# Computed Young's modulus and density of crystals of space group Imma

The values in the table were obtained from PBE calculations in VASP and cover the Young's modulus and density of 6 crystals of space group Imma.

| crystal | Young's modulus (GPa) | density (g/cm³) |
|---|---|---|
| MgZnGeO4 | 206.00 | 5.072 |
| MgZnSiO4 | 235.17 | 4.378 |
| TiSnO3 | 189.80 | 5.809 |
| MgGa2O4 | 228.17 | 5.134 |
| Cd2SnO4 | 104.53 | 6.591 |
| MgZnSnO4 | 149.53 | 5.458 |

The highest Young's modulus in the table was found for MgZnSiO4 (235.17 GPa), the lowest Young's modulus for Cd2SnO4 (104.53 GPa). On the whole, the density was lower where the Young's modulus was higher, although the tendency was not strict. TiSnO3 did not follow this tendency. Its Young's modulus was higher than that of MgZnSnO4 (189.80 GPa against 149.53 GPa), yet its density was higher, at 5.809 g/cm³ against 5.458 g/cm³. A mean Young's modulus of 147.95 GPa was found for the 3 crystals that contain tin, and one of 223.11 GPa for all others. As is usual for PBE, the calculated volumes tended to be a little too large and the densities a little too low.